## Density and volume per atom for a set of crystals that contain magnesium

The density and volume per atom of 13 crystals that contain magnesium were obtained from PBE calculations run in VASP 6.6.1, and the results are tabulated here. The mean atomic mass in the table was not a result of the calculations but followed from the formula.

```
crystal    structure  density (g/cm³)  volume per atom (Å³)  mean atomic mass (u)
MgW        NiAs type            9.995                  17.3                 104.1
MgHfO           P4mm            7.839                  15.4                  72.9
MgZn2O3         C2/m            5.373                  10.5                  33.8
MgZn4O         P-6m2            5.277                  15.8                  50.3
MgZn2Te3        P3m1            4.783                  31.1                  89.6
Mg3BiSb        Pm-3m            4.411                  30.4                  80.7
Mg2CdTe3      P6_3mc            4.287                  35.1                  90.6
MgBe2Te2O       P4mm            4.059                  21.4                  52.3
Mg3Te         I4/mmm            3.467                  24.0                  50.1
Mg2As         I4/mmm            2.963                  23.1                  41.2
MgB2        P6_3/mmc            2.447                  10.4                  15.3
MgS               Cc            2.029                  23.1                  28.2
Li2MgH          P3m1            1.012                  16.1                   9.8
```

The highest density in the table, 9.995 g/cm³, was found for MgW. The lowest, 1.012 g/cm³, was found for Li2MgH. Crystals with a higher density mostly had a higher mean atomic mass as well. MgZn2O3 and Mg2CdTe3 went against this. With a density of 5.373 g/cm³, MgZn2O3 exceeded Mg2CdTe3, at 4.287 g/cm³, yet the mean atomic mass of MgZn2O3 was 33.8 u and thus lower than the 90.6 u of Mg2CdTe3. Although its atoms were heavier, Mg2CdTe3 was the less dense of the two, because they took up more room (35.1 Å³ per atom against 10.5 Å³ for MgZn2O3).